Calculations with PBE in SIESTA 5.4.2 gave the minimum direct gap and ionisation energy of the 11 films that contain sodium listed here. Structural relaxation had been carried out earlier with a different method, PBEsol.

```
crystal,crystal structure,film,minimum direct gap (eV),ionisation energy (eV)
NaSi2(001),P4_132,6.4 Å,0.23,3.9
Na2CdSnS4(001),I-42m,9.9 Å,0.43,6.0
Na3AlP2(001),Ibam,4.5 Å,1.25,2.5
NaS(11-20),P6_3/mmc,11.1 Å,1.28,3.9
Na2PbO2(010),P2_12_12_1,13.5 Å,2.33,3.7
NaLi2Sc3N3Cl3(010),Cm,15.0 Å,3.00,4.7
NaLaS2(110),I4_1/amd,4.1 Å,3.08,4.7
NaNbO3(10-11),R-3,4.4 Å,3.89,6.2
Na3Li3I2Cl4(110),P2/m,3.5 Å,4.01,6.1
Na2Li3Br5(001),–,"14 Å, Na at the surface",5.20,6.0
NaMgF3(100),Pnma,5.5 Å,5.97,7.5
```

No crystal in the table exceeded NaMgF3(100) in minimum direct gap, which came to 5.97 eV, and none fell below NaSi2(001), at 0.23 eV. Crystals with a larger minimum direct gap tended to have a higher ionisation energy as well. An exception was Na2PbO2(010): its minimum direct gap of 2.33 eV was larger than the 0.43 eV of Na2CdSnS4(001), yet its ionisation energy, 3.7 eV, was lower than that of Na2CdSnS4(001), 6.0 eV. Another exception was found for Na3AlP2(001) and NaSi2(001). Although Na3AlP2(001) had the larger minimum direct gap, at 1.25 eV compared with 0.23 eV for NaSi2(001), its ionisation energy (2.5 eV) was lower than that of NaSi2(001) (3.9 eV). The 3 crystals that contain lithium had a mean minimum direct gap of 4.07 eV, the others a mean of 2.31 eV.